**Computed elastic constant C12 and Debye temperature across a set of crystals with the zinc-blende structure**

Using Quantum ESPRESSO 7.5, the elastic constant C12 and Debye temperature of the 6 crystals with the zinc-blende structure collected in this table were computed with AM05.

```
crystal  C12 (GPa)  elastic Debye temperature (K)
BP           78.76                           1065
AlP          63.84                            537
GaP          57.03                            433
InP          49.64                            296
GaAs         47.73                            335
InAs         41.76                            241
```

The lowest elastic constant C12 is found for InAs (41.76 GPa), the highest elastic constant C12 for BP (78.76 GPa). Crystals with a higher elastic constant C12 tend to have a higher Debye temperature as well. Compared with GaAs, InP has a higher elastic constant C12 (49.64 GPa vs. 47.73 GPa) and still a lower Debye temperature (296 K vs. 335 K), contrary to the trend. Going down the group of the exchanged element, the elastic constant C12 drops with every step (BP 78.76 GPa, AlP 63.84 GPa, GaP 57.03 GPa, InP 49.64 GPa).